## Formation energy and volume per atom across a set of crystals of space group P6_3/mmc that contain selenium

We start from 9 crystals of space group P6_3/mmc that contain selenium. For each of them the table gives the formation energy and volume per atom, calculated at the rev-vdW-DF2 level with VASP.

```
crystal  formation energy (eV/atom)  volume per atom (Å³)
SiSe2                        0.0364                  20.4
GeSe2                        0.0318                  22.0
PdSe2                       -0.0483                  20.6
CuSe                        -0.1091                  20.2
CdSe                        -0.4637                  27.7
CrSe2                       -0.4878                  18.8
WSe2                        -0.5509                  20.6
MoSe2                       -0.6825                  20.5
TiSe2                       -1.0237                  22.0
```

The formation energy is highest for SiSe2, at 0.0364 eV/atom, and lowest for TiSe2, at -1.0237 eV/atom. The volume per atom does not follow the formation energy in any recognisable way in this set. Consider CrSe2 -0.4878 eV/atom, MoSe2 -0.6825 eV/atom, WSe2 -0.5509 eV/atom. Only one element changes, down a group, and the formation energy goes up at some steps and down at others.